The table listed the elastic constant C12 and elastic constant C44 of 10 crystals of three elements, calculated with LDA in Quantum ESPRESSO 7.5.

```
crystal	structure	C12 (GPa)	C44 (GPa)
Hf2CN	P4/mmm	190	186
GaInO3	R3c	173	73
GaInO3	P6_3/mmc	171	97
HfPtGe	half-Heusler	142	85
BaTiO3	R3m	94	56
SrIn2H2	P-3m1	41	33
MoTeSe	P-6m2	39	24
LiAlGe	half-Heusler	34	60
ZnHg2Te3	I-4m2	30	24
SrMgGe	half-Heusler	17	15
```

The table showed a tendency for crystals of higher elastic constant C44 to have a higher elastic constant C12. The tendency did not hold for LiAlGe and SrIn2H2. With a higher elastic constant C44 (60 GPa against 33 GPa), LiAlGe nevertheless had the lower elastic constant C12 of the two (34 GPa against 41 GPa).